# Maximum zone-centre phonon frequency without LO shift and density of crystals of two elements

The following table gives calculated maximum zone-centre phonon frequency without LO shift and density for 14 crystals of two elements. The calculations used revPBE and were carried out in SIESTA.

```
crystal     structure  max. phonon at Γ, no LO shift (cm⁻¹)  density (g/cm³)
Li3Cd           Fm-3m                                 344.4             3.01
Mg2Sn    antifluorite                                 237.1             3.43
ScN          P6_3/mmc                                 493.4             3.55
CsCl        CsCl type                                  67.3             3.70
LaAl4          I4/mmm                                 367.2             3.81
NiSi2        fluorite                                 312.6             4.65
Ge3N4          P6_3/m                                 848.8             4.93
CdF2         P4_2/mnm                                 425.2             5.01
LaH3            Fm-3m                                 933.7             5.35
FeSi            P2_13                                 471.3             6.23
MgPd3      Cu3Au type                                 257.9             8.90
HfV2      cubic Laves                                 255.0             9.25
HfCr2     cubic Laves                                 347.9            10.33
IrRu           P4/mmm                                 159.8            17.10
```

The highest maximum zone-centre phonon frequency without LO shift in the table belongs to LaH3, and the lowest maximum zone-centre phonon frequency without LO shift belongs to CsCl. No clear trend links density to maximum zone-centre phonon frequency without LO shift in this set of crystals. With almost equal density, 4.93 g/cm³ for Ge3N4 and 5.01 g/cm³ for CdF2, the two crystals still differ clearly in maximum zone-centre phonon frequency without LO shift, at 848.8 cm⁻¹ and 425.2 cm⁻¹. Volumes from revPBE tend to be slightly larger than measured ones, which makes the densities slightly too low.